Here we consider 7 films with (010) faces that contain cobalt and report their net spin moment per atom, work function and density of states near the Fermi level, which were calculated at the PBEsol level with VASP.

```
crystal,crystal structure,film,net moment per atom (μB),work function (eV),DOS within 0.2 eV of the Fermi level (states/eV per atom)
CoNi2Pt2(010),Imm2,7.2 Å,0.8,5.264,1.4
CoPt2Rh(010),C2/m,4.0 Å,0.9,5.041,1.6
FeCo(010),–,"10 Å, Fe at the surface",2.2,5.034,0.9
Co4SiGe(010),P2_1/m,5.6 Å,0.7,4.895,1.2
Co3PdPt2O6(010),C2/m,12.7 Å,0.1,4.712,0.4
Al3CoNi(010),Imm2,3.6 Å,0.2,4.435,0.7
FeCoB(010),Ima2,10.0 Å,1.0,3.975,0.9
```

In most cases, a crystal with a larger work function than another also has a higher density of states near the Fermi level. An example of an exception is provided by Co3PdPt2O6(010) and FeCoB(010). The work function is larger for Co3PdPt2O6(010) (4.712 eV) than for FeCoB(010) (3.975 eV), but the density of states near the Fermi level is lower for Co3PdPt2O6(010), at 0.4 states/eV per atom against 0.9 states/eV per atom.

The largest work function in the table belongs to CoNi2Pt2(010) (5.264 eV), and the smallest to FeCoB(010) (3.975 eV). A similar work function does not guarantee a similar density of states near the Fermi level. For CoPt2Rh(010) and FeCo(010), the work functions are 5.041 eV and 5.034 eV, while the densities of states near the Fermi level are 1.6 states/eV per atom and 0.9 states/eV per atom. If we separate the 3 crystals that contain platinum from the rest, their mean work function is 5.006 eV, against 4.585 eV for the others.